Calculated work function, surface energy and density of states near the Fermi level for films that contain nitrogen

This table gives 11 films that contain nitrogen with their work function, surface energy and density of states near the Fermi level, calculated in VASP 6.6.1 with PBEsol.

```
crystal        crystal structure   film  work function (eV)  surface energy (J/m²)  DOS within 0.2 eV of the Fermi level (states/eV per atom)
VWN2(100)                   Imm2  5.6 Å                 4.5                   2.99                                                      0.682
TaVN2(11-20)               P-6m2  8.5 Å                 4.2                   3.28                                                      0.395
HfTaN2(11-20)              P-6m2  7.5 Å                 4.2                   2.76                                                      0.542
Nb2CN(11-20)               P-6m2  8.9 Å                 4.0                   2.99                                                      0.653
TaNbCN(11-20)                R3m  6.3 Å                 4.0                   3.02                                                      0.553
Nb2RuWN3(100)               Imm2  8.4 Å                 3.7                   1.60                                                      0.488
Hf4C3N(11-20)               R-3m  8.1 Å                 3.6                   3.74                                                      0.282
HfTi5N6(100)                C2/m  9.0 Å                 3.2                   2.91                                                      0.368
Zr2CN(11-20)                R-3m  8.2 Å                 3.1                   3.18                                                      0.265
ScTi2N3(010)                Immm  6.4 Å                 2.8                   1.42                                                      0.373
Zr2Ti3N5(001)               C2/m  4.9 Å                 2.3                   2.19                                                      0.416
```

Of all entries, VWN2(100) has the highest density of states near the Fermi level, 0.682 states/eV per atom, and Zr2CN(11-20) the lowest density of states near the Fermi level, 0.265 states/eV per atom. Crystals with a higher density of states near the Fermi level mostly have a larger work function, with some exceptions. Compare Zr2Ti3N5(001) and Hf4C3N(11-20). Zr2Ti3N5(001) has a higher density of states near the Fermi level (0.416 states/eV per atom vs 0.282 states/eV per atom), but its work function is smaller: 2.3 eV vs 3.6 eV. For the 3 crystals that contain niobium, mean density of states near the Fermi level is 0.565 states/eV per atom. For all others it is 0.415 states/eV per atom.